This table brings together 17 crystals that contain ruthenium and reports their maximum zone-centre phonon frequency without LO shift, elastic constant C33 and elastic constant C13, which we compute with PET-OMAD-S in UPET 0.3.1.

\begin{tabular}{lrrrr}
\hline
crystal & structure & max. phonon at Γ, no LO shift (cm⁻¹) & C33 (GPa) & C13 (GPa) \\
\hline
Ru3O & P-31c & 375.5 & 404.6 & 156.55 \\
TiNbRu6 & P4/mmm & 246.1 & 350.6 & 220.60 \\
TiAl2Ru3 & P4/mmm & 344.2 & 335.6 & 136.30 \\
Al3NiRhRu & P4mm & 375.1 & 322.7 & 117.24 \\
TiTa4Ru5 & P4/mmm & 285.1 & 317.8 & 218.64 \\
Ru3Si2 & P-3m1 & 386.1 & 311.4 & 153.22 \\
Ta2CuRu & I4/mmm & 225.8 & 309.4 & 194.23 \\
Ta2NbRu3 & P4/mmm & 202.1 & 305.4 & 209.37 \\
YRu2P2 & I4/mmm & 449.7 & 256.0 & 95.12 \\
Al7Cu3Ir2Ru2 & P4mm & 410.5 & 236.4 & 127.48 \\
AlAg2Ru2As & P4mm & 338.3 & 204.3 & 107.21 \\
CaRu4Sn6 & I-42m & 272.1 & 199.5 & 87.49 \\
Al6Cu2Ru & I4/mmm & 318.2 & 152.9 & 85.47 \\
CaRu2Ge2 & I4/mmm & 283.1 & 151.7 & 84.50 \\
CdRuAsP & R3m & 438.2 & 90.8 & 58.51 \\
CdRuBiP & R3m & 415.2 & 84.6 & 62.56 \\
MgRuAs2 & R3m & 310.4 & 52.3 & 47.07 \\
\hline
\end{tabular}

At the top of the range in elastic constant C13 stands TiNbRu6 with 220.60 GPa. At the bottom stands MgRuAs2 with 47.07 GPa. Crystals with a higher elastic constant C33 tend to have a higher elastic constant C13 as well. One exception involves TiAl2Ru3 and Ta2NbRu3. Although TiAl2Ru3 has the higher elastic constant C33, with 335.6 GPa against 305.4 GPa, its elastic constant C13 of 136.30 GPa is lower than that of Ta2NbRu3, 209.37 GPa. The comparison of Ru3O with TiTa4Ru5 gives a further counterexample. Here Ru3O has the higher elastic constant C33 (404.6 GPa against 317.8 GPa), and its elastic constant C13 nonetheless is lower (156.55 GPa against 218.64 GPa). Averaged over the 3 crystals that contain tantalum, the elastic constant C13 comes to 207.41 GPa, compared with 109.95 GPa for the rest. For Al3NiRhRu the elastic constant C33 is 322.7 GPa and for TiTa4Ru5 it is 317.8 GPa, almost the same, but the elastic constant C13 reaches 117.24 GPa and 218.64 GPa respectively.